## Table of substitution energy and distance to the site's neighbours for point defects in crystals that contain niobium

The table lists the substitution energy and distance to the site's neighbours of 13 point defects in crystals that contain niobium, all calculated with SevenNet-l3i5 in SevenNet 0.13.0.

<table>
<tr><th>crystal</th><th>crystal structure</th><th>defect</th><th>substitution energy (eV)</th><th>mean distance to neighbours (Å)</th></tr>
<tr><td>NbAl6W</td><td>Cmmm</td><td>Zn-doped, cell of 32 atoms</td><td>0.517</td><td>2.799</td></tr>
<tr><td>TiNbCo4</td><td>F-43m</td><td>Sc-doped, cell of 24 atoms</td><td>−0.446</td><td>2.848</td></tr>
<tr><td>Nb2WCN2</td><td>Amm2</td><td>Bi-doped, cell of 30 atoms</td><td>5.658</td><td>2.493</td></tr>
<tr><td>NbAl3</td><td>I4/mmm</td><td>Hf-doped, cell of 36 atoms</td><td>0.131</td><td>2.877</td></tr>
<tr><td>TaNbC2</td><td>P-6m2</td><td>P-doped, cell of 32 atoms</td><td>0.589</td><td>2.403</td></tr>
<tr><td>HfNb3O6</td><td>R-3</td><td>La-doped, cell of 40 atoms</td><td>0.820</td><td>2.362</td></tr>
<tr><td>Nb2BiSbS4</td><td>P-3m1</td><td>P-doped, cell of 32 atoms</td><td>0.751</td><td>2.494</td></tr>
<tr><td>TaNbC</td><td>P3m1</td><td>Sc-doped, cell of 27 atoms</td><td>0.037</td><td>2.235</td></tr>
<tr><td>Nb3Ge</td><td>Pm-3n</td><td>Bi-doped, cell of 32 atoms</td><td>1.557</td><td>2.998</td></tr>
<tr><td>Nb</td><td>bcc</td><td>Cr-doped, cell of 32 atoms</td><td>0.673</td><td>2.807</td></tr>
<tr><td>NbC</td><td>rock salt</td><td>Cr-doped, cell of 32 atoms</td><td>2.035</td><td>2.192</td></tr>
<tr><td>Nb3Ga</td><td>Pm-3n</td><td>Si-doped, cell of 32 atoms</td><td>−0.759</td><td>2.864</td></tr>
<tr><td>Nb3Sn</td><td>Pm-3n</td><td>Pb-doped, cell of 32 atoms</td><td>1.107</td><td>3.010</td></tr>
</table>

Sorting the crystals by substitution energy did not bring the distances to the site's neighbours into any clear order. The 4 crystals that contain carbon had a mean substitution energy of 2.080 eV, the others one of 0.483 eV. The calculated substitution energy was highest for Bi-doped Nb2WCN2 (5.658 eV) and lowest for Si-doped Nb3Ga (−0.759 eV). Defect energies were for neutral defects, with atoms exchanged with the pure elements.